For 10 crystals of two elements we computed the density, band gap and mean nearest-neighbour distance with HSE06+D3(BJ) in VASP, and the results are collected in the table.

| crystal | density (g/cm³) | band gap (eV) | mean nearest-neighbour distance (Å) |
|---|---|---|---|
| H4C5 (P2_1/c) | 1.29 | 3.94 | 1.12 |
| SiO2 (CdI2 type) | 3.65 | 8.58 | 1.78 |
| MoO2 (R3m) | 6.55 | 1.14 | 2.01 |
| WO2 (R3m) | 10.86 | 1.62 | 2.02 |
| SiS2 (Ibam) | 2.21 | 3.77 | 2.12 |
| ZnS (P6_222) | 4.69 | 2.91 | 2.35 |
| HgS (P3_221) | 8.42 | 2.09 | 2.39 |
| InS (R3m) | 4.83 | 1.70 | 2.50 |
| SnS2 (P6_3mc) | 4.66 | 2.03 | 2.54 |
| InSe (R3m) | 5.73 | 1.15 | 2.62 |

If you compare two crystals from the table, the one with the higher density usually has the smaller band gap. Compare WO2 with MoO2. Although WO2 has a higher density (10.86 g/cm³ versus 6.55 g/cm³), its band gap is larger (1.62 eV versus 1.14 eV). If we split the table into the 3 crystals that contain oxygen and the rest, the mean density comes out at 7.02 g/cm³ and 4.55 g/cm³ respectively. The highest density belongs to WO2 (10.86 g/cm³), the lowest density to H4C5 (1.29 g/cm³).